We calculate the substitution energy, distance to the site's neighbours and change in volume per atom of 13 point defects in crystals that contain nitrogen with PET-MAD-S 1.6, using UPET, and collect the values in the table below.

| crystal | crystal structure | defect | substitution energy (eV) | mean distance to neighbours (Å) | change in volume (%) |
|---|---|---|---|---|---|
| ZrHfN | Pmn2_1 | Nb-doped, cell of 24 atoms | 0.594 | 2.23 | -1.1 |
| TaWMoN3 | P3m1 | V-doped, cell of 24 atoms | -2.658 | 2.15 | -1.2 |
| Al5Ga3N8 | Cm | Zn-doped, cell of 32 atoms | 2.235 | 2.00 | 0.4 |
| ZrHfN2 | P-3m1 | Bi-doped, cell of 32 atoms | 7.072 | 2.43 | 2.7 |
| Al2GaN3 | P6_3mc | Ge-doped, cell of 48 atoms | 0.541 | 1.88 | -0.2 |
| YSc2N3 | Immm | Ga-doped, cell of 30 atoms | 4.440 | 2.31 | -0.5 |
| HfN | rock salt | C-doped, cell of 32 atoms | 1.073 | 2.24 | 0.6 |
| TaNbCN | R-3m | Bi-doped, cell of 32 atoms | 6.399 | 2.38 | 2.4 |
| HfTaN2 | P-6m2 | P-doped, cell of 36 atoms | 3.717 | 2.38 | 3.3 |
| ZrTiN2 | R-3m | Nb-doped, cell of 28 atoms | 1.509 | 2.22 | 0.8 |
| AlN | P6_3/mmc | Ga-doped, cell of 32 atoms | 2.338 | 2.02 | 0.8 |
| TaMo3N4 | P-6m2 | Nb-doped, cell of 32 atoms | -0.149 | 2.19 | 0.3 |
| In4SbP2N | P-4m2 | Ge-doped, cell of 32 atoms | 1.242 | 2.54 | 0.7 |

V-doped TaWMoN3 marks the lower end of the substitution energy values with -2.658 eV, and Bi-doped ZrHfN2 the upper end with 7.072 eV. Ranking the crystals by change in volume per atom and by substitution energy gives broadly similar orders, with a larger change in volume per atom usually meaning a higher substitution energy. The tendency does not hold between Ge-doped In4SbP2N and Ga-doped YSc2N3: the change in volume per atom is 0.7 % for Ge-doped In4SbP2N and -0.5 % for Ga-doped YSc2N3, but the substitution energy is 1.242 eV for Ge-doped In4SbP2N and 4.440 eV for Ga-doped YSc2N3, so Ge-doped In4SbP2N has the lower substitution energy. Defect energies here are for neutral defects, with the pure elements as the reference for added or removed atoms.